Volumes per atom for a set of crystals that contain hafnium

We calculated the volumes per atom for 15 crystals that contain hafnium using revTPSS in VASP 6.6.1, and the results are gathered in the table. The mean atomic mass column is derived from the formula and is not a computed property.

| crystal | structure | mean atomic mass (u) | volume per atom (Å³) |
|---|---|---|---|
| HfC | zinc blende | 95.25 | 15.8 |
| HfO2 | I4_1/amd | 70.16 | 14.0 |
| HfO2 | P2_1/c | 70.16 | 11.4 |
| HfTiAsC | P3m1 | 78.32 | 14.5 |
| HfGeO4 | I4_1/amd | 52.52 | 11.6 |
| HfSnO4 | I4_1/amd | 60.20 | 13.1 |
| HfTiO4 | Cmmm | 48.39 | 11.6 |
| ZrHfSi2O8 | I-4 | 37.82 | 9.8 |
| ZrHf3O8 | P-42m | 62.89 | 11.1 |
| Zr3HfN4 | Pm-3m | 63.52 | 11.9 |
| ZrHfO4 | R-3m | 55.62 | 10.9 |
| HfSi5N8 | R-3m | 30.78 | 9.2 |
| BaHfAl2O6 | P4/mmm | 46.58 | 10.4 |
| ZrHfGe2O8 | I-4 | 45.25 | 10.6 |
| HfTaSiC | R3m | 99.88 | 14.5 |

By and large, the volume per atom and the mean atomic mass rise together here: where the volume per atom is larger, the mean atomic mass is usually higher too. Compare HfSnO4 with HfO2 (P2_1/c). The volume per atom is 13.1 Å³ for HfSnO4 and 11.4 Å³ for HfO2 (P2_1/c), so HfSnO4 has the larger volume per atom. Even so, its mean atomic mass is lower: 60.20 u against 70.16 u. The largest volume per atom in the table belongs to HfC, at 15.8 Å³. At the other end, HfSi5N8 has the smallest volume per atom, at 9.2 Å³.